Below are calculated values of the bulk modulus, transverse speed of sound and mean nearest-neighbour distance for 10 crystals of space group I4/mmm. The method is PET-OMat-S, and the program is UPET.

```
crystal,bulk modulus (GPa),transverse speed of sound (km/s),mean nearest-neighbour distance (Å)
HfTi2N3,257,4.19,2.11
Nb3V2N5,280,4.17,2.13
Ta2NbC3,304,3.82,2.23
Ti3Ga,113,3.16,2.77
CoSi2,167,2.93,2.36
Fe4Co5NiRu2,169,2.65,2.50
K2Na4MnCl8,19,2.39,2.78
Zr2Pd,117,2.29,2.91
Ta8Co,192,1.75,2.79
VAg8,85,1.54,2.90
```

As a tendency, the mean nearest-neighbour distance is smaller in crystals whose bulk modulus is higher. This does not hold for every pair. Compare Zr2Pd with K2Na4MnCl8. The bulk modulus is higher for Zr2Pd (117 GPa) than for K2Na4MnCl8 (19 GPa). Still, the mean nearest-neighbour distance of Zr2Pd is larger, at 2.91 Å against 2.78 Å. Ta2NbC3 is another exception. Its bulk modulus is higher than that of HfTi2N3, at 304 GPa against 257 GPa. Yet its mean nearest-neighbour distance is larger, at 2.23 Å against 2.11 Å.